**Log entry, point defects in crystals that contain sulfur: distance to the site's neighbours and change in volume per atom**

Below are calculated distance to the site's neighbours and change in volume per atom for 10 point defects in crystals that contain sulfur. The method throughout is PBEsol, and the code is the unnamed code.

```
crystal     crystal structure                      defect  mean distance to neighbours (Å)  change in volume (%)
Pb3SeS2                   P-1   P-doped, cell of 36 atoms                            2.888                -0.872
Nb3S4                  P6_3/m   V-doped, cell of 28 atoms                            2.531                -1.156
FePS                   P2_1/c                      25% Si                            2.289                 1.197
Cu2GeS3                  Imm2  In-doped, cell of 30 atoms                            2.470                 1.407
CuAgHgSnS4                I-4  Mn-doped, cell of 64 atoms                            2.341                 0.779
PdPt3TeS3                  Pm                    16.7% Fe                            2.452                -1.686
Li2S             antifluorite  Na-doped, cell of 48 atoms                            2.594                 1.791
FeS2                     Pnnm  Co-doped, cell of 24 atoms                            2.227                 0.674
Al2In2S5O                  C2                    12.5% Sn                            2.616                 0.695
MgCdSeS                  Pmm2   N-doped, cell of 32 atoms                            2.089                -3.128
```

As far as this table goes, the distance to the site's neighbours and the change in volume per atom are not related in any obvious way.